Computed densities for crystals that contain niobium

I've put the densities of 15 crystals that contain niobium into the table below. The figures come from PET-OMAD-S calculations run in UPET 0.3.1. Unlike the other values, the mean atomic mass does not depend on the calculations, only on the formula.

```
crystal,structure,mean atomic mass (u),density (g/cm³)
TaNbRu2,Heusler,119,12.78
NbMo,Cmm2,94,9.59
Nb2Mo,CdI2 type,94,9.33
Cs2NbCuSe4,Fddd,92,4.72
Hf2NbN3,P-3m1,82,12.27
NbMoAs4,Cm,81,7.88
Nb2SbC,P6_3/mmc,80,8.52
ZrNb2RuSi4,Pm,61,6.76
HfNbO4,I4_1/amd,56,8.98
ZrHf2NbO8,Amm2,56,8.63
KLaHfNbO6,F-43m,55,6.77
ZrNb2N3,P-3m1,53,8.11
Ti3TaNb2C6,P2/m,49,7.71
Ti2NbC2N,I4mm,38,6.20
Li2NbVO6,R3,25,4.24
```

In most cases a higher mean atomic mass goes with a higher density, although there are exceptions. Cs2NbCuSe4 goes against this: its mean atomic mass is higher than that of ZrNb2N3 (92 u against 53 u), yet its density is lower (4.72 g/cm³ against 8.11 g/cm³). You might expect Cs2NbCuSe4 to be denser than ZrNb2N3, given its heavier atoms. It isn't, because they are spread out more (32.433 Å³ per atom against 10.883 Å³). There's a further case with NbMoAs4 and HfNbO4. Of the two, NbMoAs4 has the higher mean atomic mass, 81 u compared with 56 u, but its density of 7.88 g/cm³ is lower than the 8.98 g/cm³ of HfNbO4. The lower density of NbMoAs4 despite its heavier atoms comes down to volume. Each atom occupies 17.156 Å³, while in HfNbO4 the figure is 10.338 Å³. TaNbRu2 has the highest density in the table, at 12.78 g/cm³, and Li2NbVO6 the lowest, at 4.24 g/cm³.